Listed here are 17 crystals that contain germanium with their density, bulk modulus, Poisson's ratio and formation energy, all calculated with MACE-MPA-0 using MACE 0.3.16.

| crystal | structure | density (g/cm³) | bulk modulus (GPa) | Poisson's ratio | formation energy (eV/atom) |
|---|---|---|---|---|---|
| GeSnPb3C3 | Pmm2 | 8.5 | 79 | 0.3091 | 1.023 |
| Si3GePb2C6 | P31m | 6.5 | 182 | 0.3059 | 0.543 |
| Si3GeSnC3 | Pmm2 | 4.6 | 136 | 0.3052 | 0.203 |
| NiIrGe | Amm2 | 13.2 | 211 | 0.3901 | −0.164 |
| CdCu2GeTe4 | P1 | 5.7 | 38 | 0.3639 | −0.165 |
| VAlMoGe3 | Cm | 7.2 | 144 | 0.2143 | −0.194 |
| Zn3SiGe2P6 | C2 | 3.8 | 76 | 0.2991 | −0.235 |
| VW2Si5Ge | Cm | 8.6 | 237 | 0.2326 | −0.311 |
| VPt4Ge | P-6m2 | 16.3 | 204 | 0.4276 | −0.327 |
| CoRuSiGe | P2_1 | 8.4 | 188 | 0.2732 | −0.430 |
| NiPt3Si2Ge2 | Pm | 11.5 | 159 | 0.3396 | −0.534 |
| Ru4Si3Ge | R3 | 8.6 | 171 | 0.2401 | −0.559 |
| GeCO4 | Cc | 3.1 | 44 | 0.2730 | −1.340 |
| GeSnO4 | Pmmm | 6.3 | 188 | 0.2781 | −1.728 |
| Cd2SiGeO6 | P2_1/c | 6.9 | 199 | 0.2777 | −1.734 |
| MgGeO3 | Cm | 4.3 | 108 | 0.2946 | −2.095 |
| HfGeO4 | Pmmm | 7.7 | 190 | 0.2811 | −2.652 |

On the whole, a higher density goes with a higher bulk modulus. One departure from the tendency involves GeSnPb3C3 and GeSnO4. Although GeSnPb3C3 has the higher density of the two, at 8.5 g/cm³ against 6.3 g/cm³, its bulk modulus of 79 GPa is lower than the 188 GPa of GeSnO4.